We calculate the net spin moment per atom and density of states near the Fermi level of 8 films with (111) faces with PW91 in FLEUR, and the table below gives the results. The crystal structures come from an earlier relaxation with PBEsol.

```
crystal      crystal structure                     film  net moment per atom (μB)  DOS within 0.2 eV of the Fermi level (states/eV per atom)
Ni2Rh3(111)                  –  11 Å, Ni at the surface                       0.3                                                        1.8
FeCo(111)                    –   8 Å, Fe at the surface                       2.0                                                        1.2
CoCu3(111)          Cu3Au type                    4.1 Å                       0.4                                                        1.1
FeNi3(111)          Cu3Au type                    4.0 Å                       1.2                                                        1.1
Ni2Cu3(111)                  –  10 Å, Ni at the surface                       0.1                                                        1.0
CoPd(111)                    –   8 Å, Pd at the surface                       0.9                                                        0.9
Co(111)                      –   8 Å, Co at the surface                       1.7                                                        0.8
CoAu(111)                    –   8 Å, Au at the surface                       0.8                                                        0.4
```

In this table, density of states near the Fermi level and net spin moment per atom show no clear relation. FeCo(111) has the largest net spin moment per atom in the table, 2.0 μB, and Ni2Cu3(111) has the smallest net spin moment per atom, 0.1 μB. We split the table into the 3 crystals that contain nickel and the others. The mean net spin moment per atom is 0.5 μB for the first group and 1.2 μB for the second.